## Point defects in crystals that contain tungsten: defect formation energy, maximum shift of a host atom and density of states near the Fermi level

The table lists 14 point defects in crystals that contain tungsten with their defect formation energy, maximum shift of a host atom and density of states near the Fermi level. We calculate all values with PBEsol in VASP 6.6.1.

| crystal | crystal structure | defect | defect formation energy (eV) | max. shift of a host atom (Å) | DOS within 0.4 eV of the Fermi level (states/eV per atom) |
|---|---|---|---|---|---|
| TiIr2WO8 | Cmm2 | O vacancy (site 4 of 4), cell of 23 atoms | 4.0 | 0.29 | 0.121 |
| NbWMoSi6 | Fmm2 | Si vacancy (next to 1 Mo, 3 Nb, 5 Si and 1 W), cell of 26 atoms | 3.3 | 0.07 | 0.384 |
| WMoAsP3 | Cm | P vacancy (next to 1 P), cell of 35 atoms | 3.4 | 0.25 | 0.349 |
| W3MoSi8 | P2/m | Si vacancy (site 1 of 4), cell of 23 atoms | 3.0 | 0.13 | 0.364 |
| HfWO4 | P4/mmm | Hf-on-W antisite, cell of 24 atoms | -6.1 | 0.04 | 0.497 |
| Al5NiW2 | P4/mmm | Al-on-W antisite (next to 8 Al and 4 Ni), cell of 32 atoms | 0.0 | 0.13 | 0.392 |
| TaW6Mo | R-3m | Mo vacancy, cell of 31 atoms | 4.2 | 0.04 | 0.513 |
| W2MoN3 | R32 | Mo vacancy, cell of 23 atoms | -1.4 | 0.06 | 0.420 |
| WMo3N4 | P-6m2 | Mo vacancy (site 2 of 2), cell of 31 atoms | 0.1 | 0.10 | 0.377 |
| WMoSiC | P3m1 | C interstitial, cell of 37 atoms | 1.5 | 0.14 | 0.397 |
| WMoSi4 | P4/mmm | Si vacancy (next to 1 Mo, 5 Si and 4 W), cell of 23 atoms | 3.1 | 0.12 | 0.347 |
| ZrTiWSi6 | P2 | Si vacancy (next to 9 Si, 1 Ti, 1 W and 3 Zr), cell of 35 atoms | 2.7 | 0.12 | 0.368 |
| TaWMoN3 | R3 | Mo-on-Ta antisite, cell of 24 atoms | 1.6 | 0.04 | 0.479 |
| TiW | CsCl type | W vacancy, cell of 31 atoms | 1.9 | 0.12 | 1.405 |

- The density of states near the Fermi level and the maximum shift of a host atom tend to move in opposite directions. A higher density of states near the Fermi level usually goes with a smaller maximum shift of a host atom.
- An exception is the C interstitial in WMoSiC against the Si vacancy in WMoSi4. Its density of states near the Fermi level is higher (0.397 states/eV per atom against 0.347 states/eV per atom), yet its maximum shift of a host atom is larger (0.14 Å against 0.12 Å).
- The W vacancy in TiW and the Mo vacancy in W2MoN3 give one more counterexample. Here the W vacancy in TiW has the higher density of states near the Fermi level: 1.405 states/eV per atom versus 0.420 states/eV per atom. But the maximum shift of a host atom of the W vacancy in TiW is 0.12 Å, and that value is larger than the 0.06 Å of the Mo vacancy in W2MoN3.
- The 3 crystals that contain titanium have a mean maximum shift of a host atom of 0.18 Å. The others have a mean of 0.10 Å.

We treat the defects as neutral. The energies refer to atoms exchanged with the pure elements.